### Distance to the site's neighbours and change in volume per atom for a set of point defects in crystals that contain lithium

For 11 point defects in crystals that contain lithium, the distance to the site's neighbours and change in volume per atom were calculated with LDA, using SIESTA 5.4.2. The values are given in the table below.

| crystal | crystal structure | defect | mean distance to neighbours (Å) | change in volume (%) |
|---|---|---|---|---|
| LiHS | Pmc2_1 | 25% Mn | 2.33 | -7.51 |
| Li2CuSn | F-43m | 25% Ni | 2.62 | -1.32 |
| Li2HfPbSe4 | Pmm2 | Bi-doped, cell of 32 atoms | 2.79 | -0.99 |
| CaLiCu4 | Cmmm | 16.7% Zr, +0.5% biaxial strain in the (100) plane | 3.09 | -0.55 |
| Li3FeF6 | P-31m | 5.56% O | 2.02 | -0.50 |
| LiPd2Ge | Heusler | 12.5% Al | 2.56 | -0.29 |
| LiTi2O4 | spinel | 6.25% B | 2.05 | 1.94 |
| Li2Sn5 | P4/mbm | 10% Bi | 3.11 | 2.00 |
| Li2CuO2 | Immm | Ag-doped, cell of 25 atoms | 2.10 | 2.94 |
| Li3Ti4O8 | C2/m | 25% Hf | 2.07 | 4.43 |
| Li2ZrRh4Bi | R-3m | 25% Ag | 2.98 | 5.34 |

In this set of crystals, the distance to the site's neighbours shows no clear dependence on the change in volume per atom. Averaged over the 3 crystals that contain oxygen, the distance to the site's neighbours is 2.07 Å, and averaged over the others, 2.69 Å. In this set, the distance to the site's neighbours is largest for Li2Sn5 with 10% Bi and smallest for Li3FeF6 with 5.56% O, with values of 3.11 Å and 2.02 Å.